**Computed distance to the site's neighbours and change in volume per atom across point defects in crystals that contain nitrogen**

Here are calculated values for 11 point defects in crystals that contain nitrogen, covering distance to the site's neighbours and change in volume per atom, obtained with LDA using the unnamed plane-wave code.

| crystal | crystal structure | defect | mean distance to neighbours (Å) | change in volume (%) |
|---|---|---|---|---|
| Ga2InN3 | P3m1 | Ge-doped, cell of 36 atoms | 1.8508 | -1.853 |
| Ta2NbN3 | R32 | V-doped, cell of 24 atoms | 2.1688 | -1.568 |
| Hf3MoN4 | Pmn2_1 | 16.7% Nb | 2.1974 | -1.223 |
| H4NF | P6_3mc | 12.5% O | 1.5367 | -0.659 |
| NbN | WC type | 5.56% Zn | 2.2836 | -0.307 |
| MoN | P6_3mc | C-doped, cell of 32 atoms | 2.1368 | 0.181 |
| B7P2N5 | R3m | 3.57% Si | 1.7663 | 0.579 |
| YSc2In2N5 | Imm2 | C-doped, cell of 30 atoms | 2.2826 | 0.671 |
| Zr3Hf3C2N2 | Pm | S-doped, cell of 30 atoms | 2.4217 | 2.583 |
| Hf3TaNb2N6 | P3m1 | 16.7% S | 2.5508 | 7.250 |
| InN | wurtzite | 25% Si | 2.5604 | 13.843 |

Looking at the distance to the site's neighbours, the extremes are InN with 25% Si at 2.5604 Å and H4NF with 12.5% O at 1.5367 Å. There is a general tendency for the change in volume per atom to be larger where the distance to the site's neighbours is larger, with some exceptions. The trend breaks for Hf3MoN4 with 16.7% Nb relative to B7P2N5 with 3.57% Si, where a larger distance to the site's neighbours (2.1974 Å rather than 1.7663 Å) comes with a change in volume per atom that is smaller, namely -1.223 % rather than 0.579 %.